For 19 crystals of 5 elements, the table gives the volume per atom and transverse speed of sound, all calculated in MACE 0.3.16 at the MACE-MPA-0 level.

```
crystal                 volume per atom (Å³)  transverse speed of sound (km/s)
LaNbAlPbO6 (P4_2/mmc)                 12.533                               3.0
BaSr2Ti2SnO9 (P3m1)                   13.005                               4.1
Y2Sc2AlInN6 (P2/m)                    12.433                               4.4
MgCdSi2As2P2 (P-4)                    22.882                               2.7
AlGaInSb2As (Cm)                      29.675                               2.2
CdCu2SnSeS3 (Cm)                      22.621                               2.0
Cd2GeSnAsP3 (Pm)                      25.906                               1.8
Al8Co4Ni2PtRh (I4/mmm)                12.285                               3.4
Cd2GeSnAsP3 (Pc)                      25.821                               2.0
AlGaCu2Te2Se2 (C2)                    25.336                               2.1
BaSrZnTeO6 (F-43m)                    13.716                               2.9
Ga12BiSb4AsP6 (Cm)                    24.953                               2.3
LaLuSc2Al4O12 (C2/m)                  11.445                               4.0
ZnCdSiGeO6 (Pc)                        9.672                               4.0
AlIn3SbAsP2 (Cm)                      27.825                               2.3
Mg4ZnHg3Te6Se2 (Cm)                   33.172                               1.6
LaYCu2Te2O2 (P4mm)                    19.748                               2.0
ZnAg2SiSe2S2 (C2)                     23.209                               1.8
SnPbBi2Cl2O4 (Amm2)                   19.967                               1.5
```

The largest volume per atom in the table belongs to Mg4ZnHg3Te6Se2, at 33.172 Å³, and the smallest volume per atom belongs to ZnCdSiGeO6, at 9.672 Å³. In most cases, the crystals with a larger volume per atom show a lower transverse speed of sound. AlGaInSb2As and SnPbBi2Cl2O4 go against the trend. With 29.675 Å³ against 19.967 Å³, AlGaInSb2As has the larger volume per atom, yet its transverse speed of sound of 2.2 km/s is higher than the 1.5 km/s of SnPbBi2Cl2O4.